Here we collect 16 crystals of three elements and list their elastic constant C33, elastic constant C44, transverse speed of sound and Young's modulus. All values were calculated with PBEsol, using the unnamed code.

```
crystal   structure  C33 (GPa)  C44 (GPa)  transverse speed of sound (km/s)  Young's modulus (GPa)
Cu2AgRh      P4/mmm        216      107.8                               2.0                    120
TiAl5Co      P4/mmm        239       75.0                               4.6                    196
ZrMoN          P3m1        408       86.1                               3.8                    293
AgInTe2         R3m         63        9.8                               1.3                     29
ThK2F6        P-62m        131       15.0                               2.0                     53
InAuTe2         R3m         69        8.7                               1.3                     33
Hf2GeSn         R3m        183       76.9                               2.0                    106
Ge2SnN4         R3m        431      114.1                               4.3                    312
Zn2HgTe3     P6_3mc         92       15.9                               1.7                     50
TaVN2           P-6        683      184.4                               4.2                    457
YIn4N5       I4/mmm        296      119.2                               3.6                    260
TiMo2N       P4/nmm        509       99.8                               3.9                    327
CuPdSn2       P-3m1        171       62.8                               2.0                     94
Ni3Sn2P2       R-3m        189       51.4                               2.4                    112
TiTaC2       P4/mmm        706      200.2                               4.8                    555
MoSiC2       P6_3mc        455       76.3                               4.4                    265
```

You will see that Young's modulus and elastic constant C33 tend to rise together: where the Young's modulus is higher, the elastic constant C33 is mostly higher as well. A counterexample is ZrMoN, which has a higher Young's modulus than MoSiC2 (293 GPa against 265 GPa) and still an elastic constant C33 that is lower (408 GPa against 455 GPa).